# Distance to the site's neighbours, substitution energy and maximum gap near the Fermi level of point defects in crystals that contain selenium

The table lists distance to the site's neighbours, substitution energy and maximum gap near the Fermi level for 12 point defects in crystals that contain selenium. We compute every value with PBEsol, running the unnamed code.

\begin{tabular}{lrrrrr}
\hline
crystal & crystal structure & defect & mean distance to neighbours (Å) & substitution energy (eV) & max. gap near the Fermi level (eV) \\
\hline
Zn3Ga2Se6 & R3 & B-doped, cell of 33 atoms & 2.11 & 2.76 & 0.97 \\
Zn5TeSe2S2 & Imm2 & Sb-doped, cell of 30 atoms & 2.54 & 2.56 & 0.98 \\
Ga2Se3 & I4\_1md & Bi-doped, cell of 40 atoms & 2.72 & 1.98 & 0.95 \\
CdSe & zinc blende & Bi-doped, cell of 32 atoms & 2.83 & 1.97 & 0.87 \\
BiSbTeSe2 & – & P-doped, sheet, cell of 35 atoms & 2.98 & 1.24 & 0.76 \\
Zn3Cd2Se4S & R3m & In-doped, cell of 40 atoms & 2.59 & 1.01 & 0.52 \\
HfCu2Se3 & C2/m & Cl-doped, cell of 24 atoms & 2.81 & 0.78 & 0.51 \\
Zn4CdTe4Se & Imm2 & Hg-doped, cell of 50 atoms & 2.73 & 0.60 & 0.90 \\
Ga2HgSe4 & I-4 & S-doped, cell of 35 atoms & 2.39 & -0.14 & 0.94 \\
Mg2ZnCdSe4 & I-42m & S-doped, cell of 32 atoms & 2.46 & -0.29 & 1.61 \\
Na4SeSO8 & F222 & F-doped, cell of 28 atoms & 2.21 & -0.33 & 2.87 \\
AlCuSe2 & I-42d & S-doped, cell of 32 atoms & 2.28 & -0.44 & 0.98 \\
\hline
\end{tabular}

If we compare any two crystals, the one with the larger distance to the site's neighbours most often has the smaller maximum gap near the Fermi level. One exception shows up with S-doped Mg2ZnCdSe4 and B-doped Zn3Ga2Se6: S-doped Mg2ZnCdSe4 has the larger distance to the site's neighbours (2.46 Å against 2.11 Å), and still its maximum gap near the Fermi level is larger, 1.61 eV against 0.97 eV. Now look at Sb-doped Zn5TeSe2S2 and S-doped Ga2HgSe4, which give another exception. The distance to the site's neighbours of Sb-doped Zn5TeSe2S2 is larger (2.54 Å versus 2.39 Å), but its maximum gap near the Fermi level comes out larger than that of S-doped Ga2HgSe4 (0.98 eV versus 0.94 eV). F-doped Na4SeSO8 has the largest maximum gap near the Fermi level in the table, 2.87 eV, and Cl-doped HfCu2Se3 has the smallest, 0.51 eV. The defects are neutral, and their energies are for atoms exchanged with the pure elements.